**Table of bulk modulus and volume per atom for crystals of three elements**

Calculated bulk modulus and volume per atom are given here for 12 crystals of three elements. The method is PBEsol, and the program is VASP.

```
crystal                   bulk modulus (GPa)  volume per atom (Å³)
KTaS3 (cubic perovskite)                89.0                  22.3
LuAlO3 (R3m)                           191.2                  11.3
Zn3CdSe8 (R-3)                          66.4                  21.2
Nb6SnPb (Pm-3)                         173.5                  18.4
YTiGa (P4/nmm)                          79.7                  20.9
MgGaNi2 (Heusler)                      137.5                  12.5
Sc4S3N (Pm-3m)                         126.8                  15.7
AlGa4Sb5 (R3m)                          52.3                  28.7
NbAlC2 (R-3m)                          252.5                  10.3
ZnCu3S4 (P-43m)                         91.0                  17.5
Sn2SeS (P4/mmm)                         58.0                  25.1
Nb3WC4 (Pm-3m)                         338.4                  10.8
```

The bulk modulus ranges from 52.3 GPa for AlGa4Sb5 to 338.4 GPa for Nb3WC4. The table shows a tendency. As the volume per atom grows, the bulk modulus mostly falls. Compare Nb6SnPb with Sc4S3N. The volume per atom of Nb6SnPb is larger: 18.4 Å³ against 15.7 Å³. The bulk modulus of Nb6SnPb is higher: 173.5 GPa against 126.8 GPa.